Using VASP 6.6.1 with PBEsol, we obtained the formation energy, effective electron mass and mean nearest-neighbour distance of 14 crystals that contain nitrogen, listed in the table below.

```
crystal            formation energy (eV/atom)  electron mass (mₑ)  mean nearest-neighbour distance (Å)
Sc3GaIn4N8 (P3m1)                       -0.73                0.18                               2.0828
ScAl2In2N5 (R3m)                        -0.85                0.21                               1.9834
Sc2GaN3 (I4/mmm)                        -1.40                0.23                               2.1527
Mg3Si2GeN6 (P31m)                       -0.81                0.25                               1.8023
AlGa4BN6 (Cm)                           -0.74                0.26                               1.8012
ScAl2InN4 (I-4)                         -1.15                0.31                               1.9579
ScInN2 (I-42d)                          -0.86                0.45                               2.1099
YSc2Ga3N6 (C2)                          -1.02                0.46                               2.1254
ScAl2InN4 (R-3m)                        -1.08                0.47                               2.1238
CaCN2 (R-3m)                            -0.96                0.60                               1.5375
Si3N4 (I-43d)                           -1.18                0.61                               1.7477
Y3GeN3O2 (Fmm2)                         -2.00                0.66                               2.0461
Hf2N2O (Cm)                             -2.31                1.18                               2.0977
Ba2H3NO6 (P-62m)                        -1.66                3.35                               1.3705
```

The effective electron mass is largest for Ba2H3NO6 at 3.35 mₑ and smallest for Sc3GaIn4N8 at 0.18 mₑ. In most pairs of crystals, the one with the larger effective electron mass has the lower formation energy. Compare CaCN2 and Sc2GaN3: the effective electron mass is 0.60 mₑ for CaCN2 and 0.23 mₑ for Sc2GaN3, while the formation energy is -0.96 eV/atom and -1.40 eV/atom. Against the tendency, the formation energy of CaCN2 is higher. Averaged over the 3 crystals that contain oxygen, the effective electron mass is 1.73 mₑ. The remaining crystals average 0.37 mₑ. Whether each of these crystals can actually be made is not settled by such calculations, and some are known only on paper.